The table below lists the formation energy and volume per atom of 10 crystals that contain indium, calculated with PBE in VASP.

| crystal | structure | formation energy (eV/atom) | volume per atom (Å³) |
|---|---|---|---|
| Al2InN3 | R3 | -0.828 | 12.3 |
| Al2In3As5 | Imm2 | -0.326 | 27.0 |
| AlIn2N3 | P6_3mc | -0.298 | 14.2 |
| GaIn3As4 | Pm | -0.244 | 28.1 |
| AlIn4Sb3As2 | R3m | -0.155 | 32.4 |
| In4BP5 | Cm | -0.095 | 22.9 |
| GaIn2N3 | Cmc2_1 | -0.081 | 14.5 |
| Al3InCu2 | Fmm2 | -0.063 | 16.3 |
| InTlBi2 | P4/mmm | 0.020 | 31.3 |
| ScIn7N8 | C2/m | 0.044 | 12.9 |

Of the crystals in the table, AlIn4Sb3As2 has the largest volume per atom, at 32.4 Å³, and Al2InN3 has the smallest, at 12.3 Å³. Across these crystals, knowing the volume per atom says little about the formation energy.